### Maximum atomic spin moment and maximum gap near the Fermi level for a set of point defects in crystals that contain silicon

For 8 point defects in crystals that contain silicon, the maximum atomic spin moment and maximum gap near the Fermi level were calculated with HSE06 using VASP 6.6.1, and the results are collected in the following table. All calculations start from structures relaxed earlier with PBEsol.

| crystal | crystal structure | defect | max. spin moment of an atom (μB) | max. gap near the Fermi level (eV) |
|---|---|---|---|---|
| SiO2 | C2 | 5% Sb | 0.371 | 3.22 |
| Si4GeSnN8 | Pm | Al-doped, cell of 28 atoms | 0.283 | 3.43 |
| Si5GeN8 | Pm | Al-doped, cell of 28 atoms | 0.224 | 4.91 |
| Li2BeSiO4 | C222_1 | 12.5% F | 0.278 | 3.12 |
| Si2GeN4 | Pm | Se-doped, cell of 28 atoms | 0.091 | 1.72 |
| SiCO4 | C222_1 | B-doped, cell of 24 atoms | 0.201 | 7.56 |
| Ge2SiN4 | Pm | 12.5% O | 0.347 | 2.08 |
| Si3Ge3N8 | R3 | N vacancy (next to 3 Si), cell of 27 atoms | 0.099 | 2.18 |

As far as this table shows, the maximum atomic spin moment cannot be told from the maximum gap near the Fermi level. With 7.56 eV, B-doped SiCO4 shows the largest maximum gap near the Fermi level of the set, whereas Se-doped Si2GeN4, at 1.72 eV, shows the smallest maximum gap near the Fermi level. Taken on their own, the 5 crystals that contain germanium give a mean maximum gap near the Fermi level of 2.86 eV, against 4.63 eV for the rest.